For 7 crystals of four elements, the volume per atom and density were calculated with PET-OMAD-S, using UPET 0.3.1. The results are given in the table below. The column of mean atomic mass requires no calculation, as it is determined by the formula.

| crystal | mean atomic mass (u) | volume per atom (Å³) | density (g/cm³) |
|---|---|---|---|
| KAlSiO4 (P6_3) | 22.59 | 14.465 | 2.6 |
| Al3In2Sb2As3 (Cm) | 77.89 | 27.370 | 4.7 |
| Sr2CaMoO6 (Fm-3m) | 40.73 | 13.860 | 4.9 |
| ZnCd3Se2S2 (Pmm2) | 78.08 | 24.856 | 5.2 |
| Zr2HfSiO8 (I-4) | 43.08 | 10.536 | 6.8 |
| La6GaIn8Ge (I4/m) | 118.40 | 27.464 | 7.2 |
| NiPd2PtGe4 (Pm) | 94.64 | 15.253 | 10.3 |

Of all crystals listed, La6GaIn8Ge has the largest volume per atom (27.464 Å³), while Zr2HfSiO8 has the smallest (10.536 Å³). Crystals with a larger volume per atom tend to have a higher mean atomic mass as well. One exception concerns KAlSiO4 and Zr2HfSiO8. The volume per atom is larger for KAlSiO4 (14.465 Å³) than for Zr2HfSiO8 (10.536 Å³), while the mean atomic mass of KAlSiO4, at 22.59 u, is lower than that of Zr2HfSiO8, at 43.08 u. Separating the 3 crystals that contain oxygen from the rest gives a mean volume per atom of 12.954 Å³ for the former and 23.736 Å³ for the latter. For Al3In2Sb2As3 and La6GaIn8Ge, the volume per atom is nearly equal (27.370 Å³ and 27.464 Å³), while the mean atomic mass differs markedly (77.89 u and 118.40 u).